**Computed values of volume per atom, maximum zone-centre phonon frequency without LO shift, density and density of states near the Fermi level for crystals that contain chromium**

Calculations with r2SCAN, run in GPAW 26.7.0, provide the volume per atom, maximum zone-centre phonon frequency without LO shift, density and density of states near the Fermi level of the 6 crystals that contain chromium listed below.

| crystal | volume per atom (Å³) | max. phonon at Γ, no LO shift (cm⁻¹) | density (g/cm³) | DOS within 0.2 eV of the Fermi level (states/eV per atom) |
|---|---|---|---|---|
| Li2CrSe2 (P-4m2) | 21.3 | 405 | 3.489 | 0.411 |
| TaCr (Cmmm) | 14.9 | 237 | 12.979 | 0.817 |
| Cr2In (I4/mmm) | 14.4 | 353 | 8.434 | 0.781 |
| HfCrFe2 (P4/mmm) | 13.0 | 292 | 10.891 | 0.875 |
| Cr2Al (I4/mmm) | 12.4 | 403 | 5.849 | 0.787 |
| LiCrRu2 (Heusler) | 12.2 | 517 | 8.885 | 0.771 |

At the upper end of the range of maximum zone-centre phonon frequencies without LO shift stands LiCrRu2 with 517 cm⁻¹, and at the lower end TaCr with 237 cm⁻¹. A higher maximum zone-centre phonon frequency without LO shift is usually accompanied by a lower density of states near the Fermi level in this table.

Not every pair follows the trend. HfCrFe2, whose maximum zone-centre phonon frequency without LO shift is higher than that of TaCr (292 cm⁻¹ versus 237 cm⁻¹), has a density of states near the Fermi level of 0.875 states/eV per atom, which is higher than the 0.817 states/eV per atom found for TaCr. A similar maximum zone-centre phonon frequency without LO shift does not imply a similar density of states near the Fermi level: Li2CrSe2 and Cr2Al have maximum zone-centre phonon frequencies without LO shift of 405 cm⁻¹ and 403 cm⁻¹ but densities of states near the Fermi level of 0.411 states/eV per atom and 0.787 states/eV per atom.